**Exercise on crystals that contain hafnium: effective electron mass, mean nearest-neighbour distance and band gap**

For this exercise we calculated the effective electron mass, mean nearest-neighbour distance and band gap of 13 crystals that contain hafnium with PBEsol, using VASP 6.6.1, and collected the results in the table.

| crystal | electron mass (mₑ) | mean nearest-neighbour distance (Å) | band gap (eV) |
|---|---|---|---|
| MgHfO3 (C2/m) | 1.6 | 1.96 | 4.282 |
| ZrHfO4 (P-4m2) | 0.8 | 2.07 | 4.223 |
| Hf2ZnO5 (Cmcm) | 0.5 | 2.00 | 3.941 |
| ZrHf2SiO8 (Amm2) | 1.2 | 1.91 | 3.455 |
| Ba3Zr2HfO9 (P4/mmm) | 0.5 | 2.25 | 3.227 |
| BaHfTi2O7 (Imma) | 1.0 | 2.01 | 2.557 |
| KLaHfSnO6 (P4/mmm) | 0.5 | 2.19 | 2.539 |
| Hf2ZnGeO6 (R3) | 0.7 | 2.06 | 2.275 |
| HfGeO3 (I4/m) | 0.4 | 1.91 | 1.847 |
| HfSi2Ge2Sn3O16 (Pmm2) | 0.3 | 1.86 | 1.710 |
| HfZn2PbO6 (R3) | 0.3 | 2.02 | 1.495 |
| HfGeO4 (P-4m2) | 0.2 | 1.94 | 1.113 |
| Zr2HfTiS6O2 (C2) | 0.4 | 2.20 | 0.651 |

Crystals with a larger effective electron mass mostly have a larger band gap as well, although this is a tendency rather than a strict rule. BaHfTi2O7 and Hf2ZnO5 go against this. The effective electron mass is larger for BaHfTi2O7 (1.0 mₑ) than for Hf2ZnO5 (0.5 mₑ), whereas the band gap of BaHfTi2O7, 2.557 eV, is smaller than that of Hf2ZnO5, 3.941 eV.